## Calculated density of states near the Fermi level and mean nearest-neighbour distance of crystals that contain phosphorus

We calculated the density of states near the Fermi level and mean nearest-neighbour distance of 18 crystals that contain phosphorus at the PBEsol level with VASP. The values are listed in the table below.

| crystal | structure | DOS within 0.2 eV of the Fermi level (states/eV per atom) | mean nearest-neighbour distance (Å) |
|---|---|---|---|
| MgAg5P | P4/mmm | 0.323 | 2.6552 |
| Al3SbPN | Cm | 0.178 | 2.1160 |
| InB2AsP2 | P3m1 | 0.213 | 2.0937 |
| BaHg2AsP | P4mm | 0.123 | 2.7756 |
| PC2N | P222_1 | 0.065 | 1.6237 |
| AgAsPI | Pmm2 | 0.370 | 2.5581 |
| In3AsPN | P3m1 | 0.121 | 2.3677 |
| TaNb3As2P2 | C2 | 0.138 | 2.5403 |
| MgCuP | P6_3/mmc | 0.110 | 2.4468 |
| CaMn2P2 | P-3m1 | 0.665 | 2.3569 |
| Ga2SbP | R3m | 0.042 | 2.4301 |
| FeNiBP | Pm | 0.590 | 2.0485 |
| MgZn5P | P4/mmm | 0.268 | 2.6022 |
| TaWMo3P5 | P3m1 | 0.394 | 2.4497 |
| ZrCuSiP | P4/nmm | 0.166 | 2.4976 |
| ZnSiP2 | R3m | 0.143 | 2.2460 |
| Sc2GaP3 | P-6m2 | 0.237 | 2.6088 |
| Ga3BP2N2 | P3m1 | 0.117 | 1.9823 |

We find no consistent trend linking the mean nearest-neighbour distance to the density of states near the Fermi level among the entries listed. The density of states near the Fermi level ranges from 0.042 states/eV per atom for Ga2SbP to 0.665 states/eV per atom for CaMn2P2.